Calculated surface energy, density of states near the Fermi level and work function of films with (001) faces

For 17 films with (001) faces, the surface energy, density of states near the Fermi level and work function were calculated with PBE using VASP 6.6.1 and are given below.

| crystal | crystal structure | film | surface energy (J/m²) | DOS within 0.2 eV of the Fermi level (states/eV per atom) | work function (eV) |
|---|---|---|---|---|---|
| HfTi4N5(001) | I4/m | 4.3 Å | 1.32 | 0.512 | 2.55 |
| TiSi2(001) | Fddd | 6.4 Å | 1.93 | 0.940 | 3.78 |
| ScP(001) | rock salt | 15.9 Å | 0.74 | 0.119 | 4.41 |
| In(001) | fcc | 12.0 Å | 0.32 | 0.552 | 3.92 |
| HfNbO4(001) | I4_1/a | 5.2 Å | 0.80 | 0.823 | 3.69 |
| YO(001) | rock salt | 9.6 Å | 0.74 | 0.454 | 3.23 |
| MoSiGe(001) | Cmcm | 7.0 Å | 1.82 | 0.739 | 4.23 |
| NbPS(001) | Immm | 6.0 Å | 1.31 | 0.472 | 5.06 |
| CoB(001) | Pnma | 5.9 Å | 3.04 | 0.915 | 5.07 |
| Pd(001) | fcc | 9.7 Å | 1.52 | 2.147 | 5.08 |
| CoMo2S4(001) | C2/m | 10.8 Å | 1.75 | 0.766 | 5.15 |
| Mg2Zn(001) | C2/c | 7.5 Å | 0.59 | 0.449 | 3.86 |
| RhRu(001) | C2/m | 4.6 Å | 2.56 | 1.833 | 4.68 |
| Al2Cu2Pt(001) | C2/m | 13.4 Å | 1.42 | 0.295 | 3.78 |
| IrW(001) | Pmma | 9.7 Å | 2.49 | 0.858 | 5.11 |
| NiS2(001) | Pnma | 11.1 Å | 0.34 | 0.679 | 5.14 |
| Ta3Si4Ge2(001) | C2 | 6.7 Å | 1.98 | 0.804 | 4.21 |

In most cases, the density of states near the Fermi level is higher where the surface energy is higher. Compared with NiS2(001), Al2Cu2Pt(001) has a higher surface energy, 1.42 J/m² against 0.34 J/m², and nevertheless a lower density of states near the Fermi level, 0.295 states/eV per atom against 0.679 states/eV per atom.

A further exception is IrW(001): its surface energy is higher than that of Pd(001) (2.49 J/m² against 1.52 J/m²), yet its density of states near the Fermi level is lower (0.858 states/eV per atom against 2.147 states/eV per atom). Among these crystals, the density of states near the Fermi level of Pd(001) is highest, at 2.147 states/eV per atom. That of ScP(001) is lowest, at 0.119 states/eV per atom.